**Table of density and mean nearest-neighbour distance for crystals of space group Amm2**

The following table gives the density and mean nearest-neighbour distance of 7 crystals of space group Amm2. The values are results of PET-OMat-S calculations carried out in UPET. Mean atomic masses were obtained from the formulae rather than computed.

| crystal | density (g/cm³) | mean nearest-neighbour distance (Å) | mean atomic mass (u) |
|---|---|---|---|
| La2Ag3Pt3 | 11.370 | 2.886 | 148.33 |
| Cd3PbS4 | 4.900 | 2.607 | 84.08 |
| Hf3VCN3 | 11.831 | 2.207 | 80.06 |
| TiNbMoN3 | 7.472 | 2.184 | 46.46 |
| BaTiO3 | 5.700 | 2.069 | 46.64 |
| SrTiO3 | 4.932 | 2.062 | 36.70 |
| Li2TaNbO6 | 4.426 | 1.915 | 38.37 |

La2Ag3Pt3 shows the largest mean nearest-neighbour distance in the table (2.886 Å), Li2TaNbO6 the smallest (1.915 Å). Sorting the table by mean atomic mass shows the mean nearest-neighbour distance increasing for the most part. A departure from this is found for BaTiO3 and TiNbMoN3. Although the mean atomic mass of BaTiO3 is higher (46.64 u versus 46.46 u), its mean nearest-neighbour distance is smaller (2.069 Å versus 2.184 Å).

It should be borne in mind that these calculations say nothing about whether every crystal listed can be synthesised. Some are known only on paper.